Table: maximum zone-centre phonon frequency without LO shift and shear modulus for crystals that contain zinc

We look at 14 crystals that contain zinc in this table. The columns hold the maximum zone-centre phonon frequency without LO shift and shear modulus. Every value was calculated with SevenNet using SevenNet-l3i5.

| crystal | max. phonon at Γ, no LO shift (cm⁻¹) | shear modulus (GPa) |
|---|---|---|
| Mg3Zn2O5 (C2/m) | 521.1 | 82.18 |
| MnZn2Cu (P4/mmm) | 239.9 | 32.36 |
| Zn2PCl (P-6m2) | 246.0 | 13.24 |
| ZnCdHgSe3 (Imm2) | 187.0 | 15.49 |
| Mg4ZnO5 (R-3m) | 607.9 | 85.68 |
| ZnAl4CdO8 (F-43m) | 806.7 | 74.85 |
| Zn7Te2Se2S3 (Imm2) | 291.9 | 21.35 |
| Zn2CuO3 (Imm2) | 472.0 | 21.53 |
| Zn4CdSnO6 (Cm) | 493.1 | 20.26 |
| MgZnIn4O8 (F-43m) | 559.2 | 55.88 |
| ErZnPb (half-Heusler) | 154.2 | 18.24 |
| ZnCdNiSn (P3m1) | 243.8 | 15.35 |
| ZnSnAsP (I2_12_12_1) | 296.7 | 24.58 |
| MgZnCdO3 (P3m1) | 498.9 | 57.21 |

In this set, Mg4ZnO5 has the highest shear modulus: 85.68 GPa. Zn2PCl lies at the other end, with 13.24 GPa. Now compare maximum zone-centre phonon frequency without LO shift and shear modulus. Crystals with a higher maximum zone-centre phonon frequency without LO shift mostly have a higher shear modulus as well. This is a tendency, not a strict rule. Here is a case that breaks the rule. Zn4CdSnO6 has a maximum zone-centre phonon frequency without LO shift of 493.1 cm⁻¹, MnZn2Cu one of 239.9 cm⁻¹. So the maximum zone-centre phonon frequency without LO shift is higher for Zn4CdSnO6. Its shear modulus is 20.26 GPa, though, and that is lower than 32.36 GPa for MnZn2Cu.